Below are the maximum atomic spin moment, degree of spin polarisation near the Fermi level and density of states near the Fermi level of 11 crystals that contain nickel. The calculations used revPBE as implemented in FLEUR. The crystal structures were relaxed with PBE before these calculations.

| crystal | structure | max. spin moment of an atom (μB) | degree of spin polarisation (%) | DOS within 0.2 eV of the Fermi level (states/eV per atom) |
|---|---|---|---|---|
| FeNi | P3m1 | 2.600 | 60.6 | 0.9 |
| NiAu | R-3m | 0.485 | 68.2 | 1.3 |
| AlCo2Ni | I4/mmm | 1.359 | 70.6 | 1.2 |
| Mn3NiPdPt | Pmm2 | 3.930 | 34.3 | 0.5 |
| MnAlNi6 | P4/mmm | 3.204 | 26.2 | 0.8 |
| NiO | rock salt | 1.526 | 14.2 | 0.4 |
| MnCoNi2 | F-43m | 3.166 | 60.1 | 1.4 |
| FeNiPdPt | Cmmm | 3.095 | 52.5 | 1.0 |
| CoNiCu2 | Cmmm | 1.715 | 66.7 | 1.2 |
| CoNi2Cu2 | I4/mmm | 1.762 | 72.3 | 1.3 |
| MnAlNi | P6_3/mmc | 3.003 | 43.4 | 0.6 |

There is a tendency for the density of states near the Fermi level to be higher when the degree of spin polarisation near the Fermi level is higher. AlCo2Ni and MnCoNi2 run counter to this tendency. The degree of spin polarisation near the Fermi level of AlCo2Ni (70.6 %) exceeds that of MnCoNi2 (60.1 %), whereas the density of states near the Fermi level of AlCo2Ni (1.2 states/eV per atom) is lower than that of MnCoNi2 (1.4 states/eV per atom). With a degree of spin polarisation near the Fermi level of 60.6 % for FeNi and 60.1 % for MnCoNi2, the two are close, yet their densities of states near the Fermi level differ: 0.9 states/eV per atom against 1.4 states/eV per atom.